We calculated the density and minimum direct gap of 10 crystals of four elements with PBE in VASP. The results are collected in the table below. PBE usually gives volumes slightly larger than measured, and so densities slightly too low.

```
crystal             density (g/cm³)  minimum direct gap (eV)
La2ScInO6 (P4/mmm)            6.311                     2.65
Mg2ZnCdS4 (Pm)                3.194                     2.19
LaTiBiO6 (P312)               6.179                     1.80
CsLaTi2O6 (P4/mmm)            5.985                     1.71
NaSbTeSe (R3m)                4.972                     1.18
Cd4Pb2TeS5 (P3m1)             5.243                     1.08
ScIn2BN4 (Pm)                 5.432                     0.95
TiInCN (R3m)                  6.668                     0.85
MgZnPI (P3m1)                 3.497                     0.85
ScGa3In4N8 (Pm)               6.010                     0.48
```

- In this table, the density and the minimum direct gap show no clear relation.
- Split the table in two groups. The 3 crystals that contain titanium have a mean density of 6.277 g/cm³, and all others have a mean of 4.951 g/cm³.
- Among these crystals, the density ranges from 3.194 g/cm³ for Mg2ZnCdS4 to 6.668 g/cm³ for TiInCN.